# Gap between filled and empty levels and maximum atomic spin moment of point defects in crystals that contain zinc

The gap between filled and empty levels and maximum atomic spin moment of 7 point defects in crystals that contain zinc are shown below. They were computed with VASP at the HSE06 level. The calculations used structures relaxed beforehand with r2SCAN.

```
crystal,crystal structure,defect,gap between filled and empty levels (eV),max. spin moment of an atom (μB)
ZnPt3O6,Cmmm,"Pt vacancy (4-fold site), cell of 29 atoms",0.000,0.5
ZnAlGaO4,Imma,"Li-doped, cell of 28 atoms",0.000,0.2
MgZn5O6,C222,"Zn vacancy (site 3 of 3), cell of 23 atoms",0.767,0.4
ScZnInO4,R3m,"Zn vacancy, cell of 27 atoms",1.714,0.6
ZnSiN2,Pna2_1,"Cu-doped, cell of 32 atoms",2.002,0.7
Mg2Zn3O5,Imm2,10% N,2.032,0.6
Mg5ZnO6,C2/m,10% Cu,2.958,0.7
```

Crystals with a larger gap between filled and empty levels mostly have a larger maximum atomic spin moment as well. The Zn vacancy in MgZn5O6 goes against this tendency when set beside the Pt vacancy in ZnPt3O6. Its gap between filled and empty levels is larger (0.767 eV against 0.000 eV). Its maximum atomic spin moment is smaller (0.4 μB against 0.5 μB).